Table of longitudinal speed of sound and Poisson's ratio for crystals that contain tin

The table holds calculated longitudinal speed of sound and Poisson's ratio. It covers 11 crystals that contain tin. The method is PET-OMAD-S, and the program is UPET 0.3.1.

```
crystal       structure  longitudinal speed of sound (km/s)  Poisson's ratio
InAuSn2            P4mm                               2.652            0.452
AuPdSnSb           P3m1                               3.556            0.375
GaCu6Sn            Pmm2                               4.492            0.335
SiSn               Pmma                               4.476            0.312
Sn3TeSe2           P2/m                               3.528            0.308
SnTe          rock salt                               3.313            0.286
Si7Sn             P-4m2                               6.598            0.284
AlSnBrN2          I-4m2                               6.043            0.281
Si4GeSn2PbC4         Cm                               4.162            0.281
Si14GeSn          P-42m                               7.011            0.267
Be2GeSnP4           I-4                               6.237            0.240
```

The longitudinal speed of sound ranges from 2.652 km/s for InAuSn2 to 7.011 km/s for Si14GeSn. A higher longitudinal speed of sound tends to go with a lower Poisson's ratio. GaCu6Sn and SnTe run against this tendency. The longitudinal speed of sound of GaCu6Sn is higher, at 4.492 km/s against 3.313 km/s. Yet its Poisson's ratio is higher, at 0.335 against 0.286. For the 3 crystals that contain germanium, the longitudinal speed of sound averages 5.803 km/s. For all others it averages 4.332 km/s.